**Films with (100) faces that contain platinum and their calculated density of states near the Fermi level, work function and mean nearest-neighbour distance**

The table below lists the density of states near the Fermi level, work function and mean nearest-neighbour distance of 10 films with (100) faces that contain platinum, as calculated with PBEsol in the unnamed plane-wave code.

```
crystal            crystal structure                     film  DOS within 0.2 eV of the Fermi level (states/eV per atom)  work function (eV)  mean nearest-neighbour distance (Å)
CoPtSi2(100)                  Pmn2_1                    8.6 Å                                                       0.52                 4.9                                2.271
ZrPtSi2(100)                  Pmn2_1                    8.1 Å                                                       0.38                 4.2                                2.526
BaPt4Si4(100)                   I4/m                    8.4 Å                                                       0.34                 4.3                                2.455
TiPt4Si2Ge(100)                    –   7 Å, Ti at the surface                                                       0.42                 4.3                                2.425
Co3PtGe4(100)                      –  11 Å, Pt at the surface                                                       0.52                 5.2                                2.361
Zr3Co2PtB3C3(100)                  –  10 Å, Pt at the surface                                                       0.39                 4.6                                1.821
Ti2PtIrSi4(100)                    –   8 Å, Pt at the surface                                                       0.58                 4.5                                2.468
Fe3Co4Ni6Pt2(100)                  –  11 Å, Pt at the surface                                                       1.17                 5.3                                2.430
Al2NiPt(100)                  I4/mmm                    4.1 Å                                                       0.58                 4.9                                2.495
PtSi(100)                       Pnma                    5.6 Å                                                       0.55                 5.1                                2.369
```

Looking at the density of states near the Fermi level column, Fe3Co4Ni6Pt2(100) stands at the top with 1.17 states/eV per atom, whereas BaPt4Si4(100), at 0.34 states/eV per atom, has the lowest density of states near the Fermi level of the table. Comparing the columns shows that a larger work function mostly accompanies a higher density of states near the Fermi level, even if the pattern has exceptions. The tendency does not hold for Ti2PtIrSi4(100) and Co3PtGe4(100). Here the crystal with the higher density of states near the Fermi level is Ti2PtIrSi4(100) (0.58 states/eV per atom against 0.52 states/eV per atom), but the work function of Ti2PtIrSi4(100) (4.5 eV) is smaller than that of Co3PtGe4(100) (5.2 eV).